### Data set of density of states near the Fermi level, work function and surface energy for films that contain hydrogen

The table below contains 7 films that contain hydrogen. For each of them it gives the density of states near the Fermi level, work function and surface energy, which were calculated with PBEsol using VASP.

| crystal | crystal structure | film | DOS within 0.2 eV of the Fermi level (states/eV per atom) | work function (eV) | surface energy (J/m²) |
|---|---|---|---|---|---|
| AcH2(111) | fluorite | 16.9 Å | 0.26 | 2.45 | 0.67 |
| NbH(001) | I4/mmm | 11.8 Å | 0.86 | 3.79 | 2.74 |
| TaVH(010) | Cm | 8.1 Å | 0.86 | 3.79 | 2.86 |
| LaH2(110) | fluorite | 4.0 Å | 0.43 | 2.17 | 0.93 |
| NaMnH4(010) | Cmmm | 10.2 Å | 0.23 | 4.54 | 0.12 |
| ZrH(101) | P4_2/mmc | 5.4 Å | 1.02 | 3.96 | 1.69 |
| LuH2(110) | fluorite | 3.5 Å | 0.28 | 2.62 | 1.31 |

The work function does not follow the density of states near the Fermi level in any clear way here.